## Calculated volume per atom, density and effective hole mass for crystals of space group P6_3/mmc

For 10 crystals of space group P6_3/mmc we computed the volume per atom, density and effective hole mass with r2SCAN+D3(BJ) in VASP, and the results are collected in the table.

```
crystal  volume per atom (Å³)  density (g/cm³)  hole mass (mₑ)
MoS2                    17.86             4.96            0.72
WS2                     17.96             7.64            0.64
MoSe2                   20.46             6.87            0.90
WSe2                    20.54             9.21            0.81
GaInS3                  20.88             4.47            0.15
GaSe                    24.52             5.04            0.31
AlSe                    24.90             3.53            0.50
InS                     26.46             4.61            0.35
InSe                    29.68             5.42            0.23
InTe                    36.07             5.58            0.19
```

Sorted from the largest effective hole mass to the smallest effective hole mass, the list starts with MoSe2 at 0.90 mₑ and ends with GaInS3 at 0.15 mₑ. A smaller volume per atom is usually found in the crystals with a larger effective hole mass, although not in every case. An example that breaks the trend is InS, which has a larger effective hole mass than GaInS3 (0.35 mₑ and 0.15 mₑ) but a volume per atom that is larger (26.46 Å³ and 20.88 Å³).